Crystals of space group P6_3/mmc: volume per atom and minimum direct gap

For 10 crystals of space group P6_3/mmc, the volume per atom and minimum direct gap below were calculated with optB88-vdW using SIESTA.

| crystal | volume per atom (Å³) | minimum direct gap (eV) |
|---|---|---|
| AsF5 | 13.0 | 3.90 |
| YAgO2 | 16.7 | 2.67 |
| SrO | 20.5 | 2.60 |
| ScAuO2 | 14.0 | 2.24 |
| Li3Sb | 20.0 | 1.89 |
| MoS2 | 18.3 | 1.59 |
| WO2 | 11.5 | 1.47 |
| ScN | 13.5 | 1.17 |
| RbScO2 | 16.7 | 0.94 |
| GaP | 24.9 | 0.75 |

The minimum direct gap and the volume per atom show no clear relation in this table. The largest volume per atom belongs to GaP (24.9 Å³), the smallest volume per atom to WO2 (11.5 Å³).